# Computed density of states near the Fermi level, change in volume per atom and distance to the site's neighbours, point defects in crystals that contain sulfur

This table gives calculated density of states near the Fermi level, change in volume per atom and distance to the site's neighbours of 7 point defects in crystals that contain sulfur. The calculations were done with r2SCAN in VASP.

| crystal | crystal structure | defect | DOS within 0.4 eV of the Fermi level (states/eV per atom) | change in volume (%) | mean distance to neighbours (Å) |
|---|---|---|---|---|---|
| Sc2SnS4 | P4/mmm | 25% N | 0.11 | −8.026 | 2.600 |
| CrS2 | Pa-3 | 12.5% Cl | 0.18 | 2.893 | 2.565 |
| NiSbS | P2_13 | As-doped, cell of 24 atoms | 0.46 | −1.477 | 2.419 |
| Ge3C2S2 | P3 | As-doped, cell of 28 atoms | 0.09 | −0.060 | 2.377 |
| Zr2CS | P6_3/mmc | 25% Hf | 0.22 | −1.196 | 2.283 |
| NiS | NiAs type | 16.7% P, −1.5% biaxial strain in the (0001) plane | 0.61 | −0.151 | 2.251 |
| Co2NiS4 | spinel | 6.25% P | 0.55 | −0.136 | 2.224 |

For most crystals, the larger the distance to the site's neighbours, the lower the density of states near the Fermi level. CrS2 with 12.5% Cl and As-doped Ge3C2S2 go against this. CrS2 with 12.5% Cl has the larger distance to the site's neighbours (2.565 Å against 2.377 Å), yet its density of states near the Fermi level, 0.18 states/eV per atom, is higher than that of As-doped Ge3C2S2, 0.09 states/eV per atom. Crystals that contain nickel, 3 in number, average 0.54 states/eV per atom in density of states near the Fermi level, compared with 0.15 states/eV per atom for the rest.